We calculated the elastic constant C12, formation energy and elastic constant C33 of 8 crystals that contain tellurium with optB88-vdW, using CP2K 2026.2, and collect the values below.

| crystal | structure | C12 (GPa) | formation energy (eV/atom) | C33 (GPa) |
|---|---|---|---|---|
| ZnPbTe2 | P3m1 | 19 | −0.3889 | 35.6 |
| SnPbTeS | P4/mmm | 42 | −0.4196 | 113.4 |
| NbWTe2Se2 | P3m1 | 36 | −0.4140 | 45.2 |
| KLaTe2 | R-3m | 15 | −1.5773 | 37.7 |
| Al2Ge2Te5 | P-3m1 | 52 | −0.2828 | 43.1 |
| ReTeS | P6_3mc | 33 | −0.0509 | 57.5 |
| MoTeSe | P6_3mc | 38 | −0.4032 | 47.2 |
| WMo3Te8 | P-6m2 | 33 | −0.1245 | 40.3 |

Of all entries, ReTeS has the highest formation energy, −0.0509 eV/atom, and KLaTe2 the lowest, −1.5773 eV/atom. We find no clear link between the formation energy and the elastic constant C12 for this set of crystals.